The values of density and bulk modulus below were calculated, not measured. They cover 11 crystals that contain palladium and were obtained with PBEsol in VASP 6.6.1.

```
crystal       structure  density (g/cm³)  bulk modulus (GPa)
Cs2PdBr3Cl         Amm2             3.90                  10
Cs2PdCl6          Fm-3m             3.69                  12
Mg2ZnPd          P4/mmm             5.61                  77
BaPd2       cubic Laves             9.44                  90
InAuPdSn           P3m1            10.72                 106
YPd3Ge             P4mm             8.98                 128
PdPtS2             Pmm2             8.27                 130
HfPd          CsCl type            13.42                 169
NiPd2Sn          P4/mmm            11.02                 181
Ni2Pd             P-3m1            10.33                 212
Pd5Mo             P-62m            11.97                 230
```

On the whole, the density follows the bulk modulus upward. The tendency does not hold for PdPtS2 and BaPd2. PdPtS2 has a higher bulk modulus (130 GPa vs. 90 GPa). Its density is nonetheless lower (8.27 g/cm³ vs. 9.44 g/cm³).